## Calculated surface energy, work function and density of states near the Fermi level for films that contain tungsten

Here are surface energy, work function and density of states near the Fermi level for 16 films that contain tungsten. All values come from PBEsol calculations run in Quantum ESPRESSO 7.5.

| crystal | crystal structure | film | surface energy (J/m²) | work function (eV) | DOS within 0.2 eV of the Fermi level (states/eV per atom) |
|---|---|---|---|---|---|
| Ta4WC5(010) | Immm | 4.4 Å | 1.9 | 3.623 | 0.4 |
| Al12W(001) | Im-3 | 7.5 Å | 1.3 | 4.114 | 0.4 |
| WMoN2(11-20) | P-6m2 | 8.5 Å | 2.2 | 4.477 | 0.5 |
| TiV2W(110) | Heusler | 4.3 Å | 2.6 | 4.492 | 1.7 |
| NbWMo(11-20) | P3m1 | 4.5 Å | 3.0 | 4.496 | 1.1 |
| TaWN2(11-20) | P-6m2 | 8.7 Å | 2.4 | 4.508 | 0.3 |
| WMoSi4(100) | C2/m | 15.6 Å | 2.7 | 4.519 | 0.3 |
| WMo2(110) | I4/mmm | 4.4 Å | 3.2 | 4.539 | 1.0 |
| WN(11-20) | WC type | 14.2 Å | 2.1 | 4.551 | 0.5 |
| WGe2(001) | I4/mmm | 4.1 Å | 1.7 | 4.587 | 1.2 |
| Ru3W(0001) | P6_3/mmc | 8.6 Å | 2.8 | 4.850 | 1.0 |
| WMo2Si6(001) | Immm | 14.4 Å | 2.9 | 4.870 | 0.4 |
| NbW4(010) | Fmmm | 6.7 Å | 3.5 | 4.883 | 0.9 |
| WMoB4(11-20) | R3m | 6.0 Å | 3.3 | 4.925 | 0.4 |
| CoNiW2(110) | Pmmm | 6.4 Å | 3.0 | 5.202 | 1.1 |
| AgW2(001) | Fmmm | 20.8 Å | 4.1 | 5.770 | 0.7 |

Of all crystals in the table, AgW2(001) has the largest work function (5.770 eV) and Ta4WC5(010) the smallest work function (3.623 eV). In most cases the crystal with the higher surface energy also has the larger work function. Compare TiV2W(110) with WGe2(001): surface energy is 2.6 J/m² and 1.7 J/m², work function is 4.492 eV and 4.587 eV. So TiV2W(110) has the higher surface energy but the smaller work function. NbWMo(11-20) and WN(11-20) are another exception: NbWMo(11-20) has the higher surface energy (3.0 J/m² against 2.1 J/m²), yet its work function is smaller than that of WN(11-20) (4.496 eV against 4.551 eV).